The table lists 11 films that contain platinum. For each one it gives the work function, mean nearest-neighbour distance and density of states near the Fermi level. All values were calculated with PBEsol in VASP 6.6.1.

| crystal | crystal structure | film | work function (eV) | mean nearest-neighbour distance (Å) | DOS within 0.2 eV of the Fermi level (states/eV per atom) |
|---|---|---|---|---|---|
| Zr4CuAuPt2(110) | – | 9 Å, Au at the surface | 3.85 | 2.76 | 0.9 |
| In2Pt(110) | antifluorite | 4.5 Å | 4.34 | 2.73 | 0.5 |
| TiPt(001) | Pmma | 9.6 Å | 3.93 | 2.68 | 1.1 |
| AlGaPt2(110) | – | 9 Å, Ga at the surface | 4.76 | 2.57 | 0.4 |
| Mg2PtSi(10-10) | – | 7 Å, Mg at the surface | 3.71 | 2.54 | 0.5 |
| Pt2Si(100) | I4/mmm | 11.8 Å | 5.31 | 2.44 | 0.4 |
| Ti2Co3Pt(110) | – | 12 Å, Pt at the surface | 5.02 | 2.42 | 0.9 |
| Fe3Ni2Pt(100) | Cmmm | 3.6 Å | 4.84 | 2.41 | 0.9 |
| AlPt3Si2(100) | – | 8 Å, Al at the surface | 4.37 | 2.41 | 0.5 |
| Pt2SiGe(100) | Pmn2_1 | 5.5 Å | 4.85 | 2.41 | 0.4 |
| CoNi2PtSi4(001) | P2_1/m | 7.7 Å | 5.15 | 2.30 | 0.5 |

Pt2Si(100) has the largest work function in the table, at 5.31 eV. Mg2PtSi(10-10) has the smallest, at 3.71 eV. There is a clear trend. A larger mean nearest-neighbour distance tends to come with a smaller work function. A few crystals may break it. The tendency does not hold for In2Pt(110) and Mg2PtSi(10-10). With 2.73 Å against 2.54 Å, In2Pt(110) has the larger mean nearest-neighbour distance, but with 4.34 eV against 3.71 eV, its work function is larger. Pt2Si(100) and Fe3Ni2Pt(100) also go against the trend. Pt2Si(100) has the larger mean nearest-neighbour distance, 2.44 Å against 2.41 Å. Yet its work function is larger, at 5.31 eV against 4.84 eV.